## Calculated values of minimum direct gap and effective electron mass for crystals of three elements

For 9 crystals of three elements, the following table gives the minimum direct gap and effective electron mass. These values come from calculations with HSE06, carried out in VASP. Before these calculations, the crystal structures had been relaxed with a different method, namely r2SCAN. While the other values are calculated, the mean atomic mass simply follows from the chemical formula of each crystal.

| crystal | minimum direct gap (eV) | electron mass (mₑ) | mean atomic mass (u) |
|---|---|---|---|
| Ca3SiO (Imma) | 0.6 | 0.11 | 33 |
| Al2CO (P-4m2) | 2.3 | 0.28 | 20 |
| V2ZnO6 (C2/m) | 3.6 | 1.57 | 29 |
| BSi2As (I-42d) | 0.7 | 0.28 | 35 |
| Rb2PtCl6 (Fm-3m) | 3.3 | 0.71 | 64 |
| B5As4P (R3m) | 3.4 | 0.29 | 38 |
| Al2CO (I-42d) | 3.3 | 0.36 | 20 |
| V2MoO8 (Cmm2) | 2.6 | 0.94 | 30 |
| B5SbAs4 (R3m) | 2.5 | 0.29 | 48 |

The two ends of the table in effective electron mass are V2ZnO6, with 1.57 mₑ, and Ca3SiO, with 0.11 mₑ, the former having the largest effective electron mass and the latter the smallest effective electron mass. A general trend links the two properties, in that a larger minimum direct gap usually comes with a larger effective electron mass. B5As4P and V2MoO8 run against this tendency. B5As4P has the larger minimum direct gap (3.4 eV against 2.6 eV), while its effective electron mass of 0.29 mₑ is smaller than the 0.94 mₑ of V2MoO8.